Films with (11-20) faces that contain phosphorus: electron affinity, ionisation energy and minimum direct gap

The electron affinity, ionisation energy and minimum direct gap given here for 7 films with (11-20) faces that contain phosphorus are computed values. They come from LDA calculations carried out with CP2K. Before these calculations, all structures had been relaxed with PBE.

```
crystal            crystal structure    film  electron affinity (eV)  ionisation energy (eV)  minimum direct gap (eV)
Al2AsP(11-20)                   P3m1   4.0 Å                   3.874                   5.925                      2.2
Al5SbAs3P(11-20)                 R3m   4.1 Å                   3.828                   5.720                      1.9
GaAlP2(11-20)                   P3m1   7.8 Å                   4.151                   5.846                      1.9
AlP(11-20)                  wurtzite  11.7 Å                   4.074                   5.910                      1.8
In3AsP2(11-20)                  P3m1   8.5 Å                   4.288                   5.258                      1.0
K2Pb2SbP(11-20)                 P3m1   4.4 Å                   3.043                   3.825                      0.9
In5Sb2As2P(11-20)                R3m   8.9 Å                   4.242                   4.956                      0.7
```

Crystals with a larger minimum direct gap tend to have a higher ionisation energy. The trend is not strict. Al5SbAs3P(11-20) and AlP(11-20) run against this trend. Al5SbAs3P(11-20) has the larger minimum direct gap (1.9 eV against 1.8 eV). Yet its ionisation energy is lower, at 5.720 eV against 5.910 eV. The 4 crystals that contain aluminium have a mean minimum direct gap of 1.9 eV. For the others, the mean is 0.9 eV.